Computed minimum direct gaps of crystals that contain magnesium

Gathered in the table are 6 crystals that contain magnesium, together with their minimum direct gaps as calculated with Quantum ESPRESSO using rSCAN. Structural relaxation preceded the calculations and was performed with r2SCAN. The column of mean atomic masses derives from the formulas and not from the calculations.

```
crystal       structure  mean atomic mass (u)  minimum direct gap (eV)
MgZn3O4            P3m1                 35.56                    1.711
MgO           rock salt                 20.15                    5.625
MgCN2          P6_3/mmc                 16.08                    4.553
MgZnO2             R-3m                 30.42                    3.705
MgZnSi2O6          C2/c                 24.18                    4.897
Mg2Si      antifluorite                 25.56                    2.333
```

On the whole, the mean atomic mass and the minimum direct gap move in opposite directions: where the mean atomic mass is higher, the minimum direct gap is usually smaller. A counterexample is provided by MgO, whose mean atomic mass is higher than that of MgCN2 (20.15 u against 16.08 u) while its minimum direct gap is larger (5.625 eV against 4.553 eV). At one end of the range of minimum direct gaps stands MgO with 5.625 eV, at the other MgZn3O4 with 1.711 eV.